## Crystals that contain niobium, calculated volume per atom and formation energy

Below are volume per atom and formation energy of 13 crystals that contain niobium. We calculated them with VASP at the PBE level. The column for mean atomic mass comes from the formula alone.

```
crystal       structure  volume per atom (Å³)  mean atomic mass (u)  formation energy (eV/atom)
Nb6Zn16Fe6Cu      Fm-3m                 14.53                 69.04                        0.04
Ti2TaNbMo4         P2/m                 16.42                 94.17                       -0.07
NbWC2              R-3m                 10.86                 75.19                       -0.20
Nb6GaSb           P-4m2                 17.97                 93.61                       -0.23
Ta2NbSi4Ge2          C2                 15.25                 79.16                       -0.40
Ta3Nb3C4N2           C2                 12.02                 74.80                       -0.52
TaNb4CN4           Amm2                 11.04                 62.06                       -0.99
K2TaNbS6           Pmm2                 25.55                 54.44                       -0.99
Nb3S4            P6_3/m                 19.45                 58.14                       -1.15
Sr2TiNbSe6       P4/mmm                 26.11                 78.98                       -1.18
HfNb4N5          I4/mmm                 11.03                 62.01                       -1.19
TiNb3N4            R-3m                 10.50                 47.83                       -1.19
ZrHfNb2O8            Cm                 13.87                 48.63                       -2.96
```

The mean atomic mass tends to follow the formation energy. Higher values of one mostly come with higher values of the other. The tendency does not hold for Nb6Zn16Fe6Cu compared with Ta2NbSi4Ge2. Nb6Zn16Fe6Cu has the higher formation energy, 0.04 eV/atom against -0.40 eV/atom. Its mean atomic mass of 69.04 u is still lower than the 79.16 u of Ta2NbSi4Ge2. Another exception is TaNb4CN4 compared with Sr2TiNbSe6. The higher formation energy belongs to TaNb4CN4, with -0.99 eV/atom versus -1.18 eV/atom for Sr2TiNbSe6. The mean atomic mass of TaNb4CN4 is still lower, at 62.06 u versus 78.98 u for Sr2TiNbSe6.